### Calculated volume per atom and band gap of crystals that contain sodium

The table below gives the calculated volume per atom and band gap of 16 crystals that contain sodium, obtained with optB88-vdW in VASP 6.6.1.

| crystal | volume per atom (Å³) | band gap (eV) |
|---|---|---|
| NaLiNb2O6 (R3) | 11.721 | 3.08 |
| NaLaTi2O6 (P4/mmm) | 11.842 | 1.94 |
| NaLaHf2O6 (P4/mmm) | 13.719 | 3.50 |
| Na2O (antifluorite) | 14.090 | 2.09 |
| K3NaS2O8 (P-3m1) | 14.401 | 5.62 |
| NaB (P6_3/mmc) | 14.937 | 0.00 |
| NaBiO2 (P4mm) | 15.601 | 1.03 |
| K3NaTe2O8 (P-3m1) | 17.433 | 2.37 |
| NaLi3Cl4 (Pm-3m) | 18.185 | 5.97 |
| NaLiCl2 (P4/mmm) | 19.545 | 5.63 |
| Na3LiCl4 (Pm-3m) | 20.746 | 5.38 |
| NaLuS2 (R-3m) | 21.594 | 2.27 |
| NaCl (rock salt) | 21.833 | 5.19 |
| Na2BeSnS4 (I-4) | 22.503 | 2.20 |
| NaLuSe2 (R-3m) | 24.628 | 1.88 |
| NaGa2AgTe4 (I-4) | 32.959 | 0.60 |

The largest band gap belongs to NaLi3Cl4 (5.97 eV), the smallest band gap to NaB (0.00 eV). Across these crystals, the band gap shows no clear trend with the volume per atom. NaLuS2 and NaCl are close in volume per atom, 21.594 Å³ against 21.833 Å³, but not in band gap, 2.27 eV against 5.19 eV.